Table of transverse speed of sound, longitudinal speed of sound, Poisson's ratio and maximum zone-centre phonon frequency without LO shift for crystals that contain titanium

Using UPET with PET-OMAD-S, we computed transverse speed of sound, longitudinal speed of sound, Poisson's ratio and maximum zone-centre phonon frequency without LO shift for 15 crystals that contain titanium. The values follow.

```
crystal,structure,transverse speed of sound (km/s),longitudinal speed of sound (km/s),Poisson's ratio,"max. phonon at Γ, no LO shift (cm⁻¹)"
TiWAsP,Imm2,3.351,5.9,0.257,401.72
Ti3MoSi2Ge2,Pmm2,3.218,6.1,0.307,404.49
Ti5Ru4W,P4/mmm,3.020,5.8,0.311,371.19
TiNbCN,P4/mmm,4.795,8.4,0.262,619.33
TiAlCu2,Heusler,2.820,5.6,0.330,281.62
ZrTiCu2,Amm2,1.880,4.7,0.404,252.87
TiNbGe2,Cmmm,2.459,5.1,0.352,295.10
ZrHf2TiN4,Cm,3.708,6.4,0.250,580.83
Hf3Ti2NbN6,C2/m,3.753,6.7,0.269,609.42
Ti2CuRu,P4/mmm,2.917,5.7,0.321,315.26
TiTaMo2,P4/mmm,1.713,4.5,0.417,278.76
TiAl6W,P4/mmm,3.408,6.2,0.285,365.38
TiTaAlW,F-43m,1.929,4.4,0.383,318.96
Ti4CN3,P4/mmm,5.681,9.6,0.234,655.44
TiWN,Cm,3.262,6.1,0.295,640.56
```

Crystals whose transverse speed of sound is higher tend to have a higher maximum zone-centre phonon frequency without LO shift as well. Compared with TiWN, ZrHf2TiN4 has a higher transverse speed of sound (3.708 km/s, 3.262 km/s) and still a lower maximum zone-centre phonon frequency without LO shift (580.83 cm⁻¹, 640.56 cm⁻¹). Values of maximum zone-centre phonon frequency without LO shift run from 252.87 cm⁻¹ (ZrTiCu2) up to 655.44 cm⁻¹ (Ti4CN3).

These calculations say nothing about whether all of the crystals can be made. Some are known only on paper.